Here we compare 7 crystals that contain tantalum by their shear modulus and elastic constant C13. Every value comes from a PBEsol calculation in VASP.

| crystal | shear modulus (GPa) | C13 (GPa) |
|---|---|---|
| TaMoN (P4/nmm) | 183.5 | 187 |
| TaMo2CN2 (P-6m2) | 245.6 | 187 |
| ScTaSi2O8 (I-4m2) | 111.0 | 154 |
| TaAl3Rh2 (P4mm) | 73.7 | 152 |
| Ta2Cu (P4/mmm) | 52.7 | 136 |
| NaLiTa2O6 (R32) | 84.3 | 96 |
| BaNaTa2O6 (P4/mmm) | 109.8 | 88 |

Crystals with a higher elastic constant C13 mostly have a higher shear modulus as well. Compare TaAl3Rh2 with BaNaTa2O6. The elastic constant C13 is higher for TaAl3Rh2, 152 GPa against 88 GPa, and still the shear modulus of TaAl3Rh2 is lower: 73.7 GPa against 109.8 GPa. The mean elastic constant C13 reaches 113 GPa in the 3 crystals that contain oxygen and 166 GPa in the remaining crystals.